This table contains 8 oxygen interstitials in crystals that contain carbon. Their maximum shift of a host atom, density of states near the Fermi level and defect formation energy were computed with PBE in VASP.

| crystal | crystal structure | defect | max. shift of a host atom (Å) | DOS within 0.4 eV of the Fermi level (states/eV per atom) | defect formation energy (eV) |
|---|---|---|---|---|---|
| Si2GeSnC2 | P3m1 | O interstitial, cell of 25 atoms | 0.458 | 0.090 | -2.2 |
| LaC2 | I4/mmm | O interstitial, cell of 25 atoms | 0.329 | 0.272 | -2.7 |
| Hf2Al4C5 | R-3m | O interstitial, cell of 34 atoms | 0.328 | 0.142 | -0.7 |
| Nb2CO | P-6m2 | O interstitial, cell of 37 atoms | 0.243 | 0.137 | -0.8 |
| Zr3CN | R3c | O interstitial, cell of 31 atoms | 0.110 | 0.512 | -5.2 |
| Ti8C5 | R-3m | O interstitial, cell of 27 atoms | 0.074 | 0.454 | -5.6 |
| Ta4C3 | R3m | O interstitial, cell of 29 atoms | 0.067 | 0.355 | -2.3 |
| Ti2C | Fd-3m | O interstitial, cell of 25 atoms | 0.050 | 0.519 | -5.7 |

- With 0.519 states/eV per atom, the density of states near the Fermi level of the O interstitial in Ti2C is the highest in the table. That of the O interstitial in Si2GeSnC2, 0.090 states/eV per atom, is the lowest.
- As a rule, crystals whose density of states near the Fermi level is higher have a lower defect formation energy.
- The tendency is not followed by the O interstitial in Hf2Al4C5 and the O interstitial in Si2GeSnC2. Although the density of states near the Fermi level of the O interstitial in Hf2Al4C5 is higher (0.142 states/eV per atom against 0.090 states/eV per atom), its defect formation energy is higher than that of the O interstitial in Si2GeSnC2 (-0.7 eV against -2.2 eV).

Neutral defects are assumed throughout, and their energies are referred to the pure elements, with which atoms are exchanged.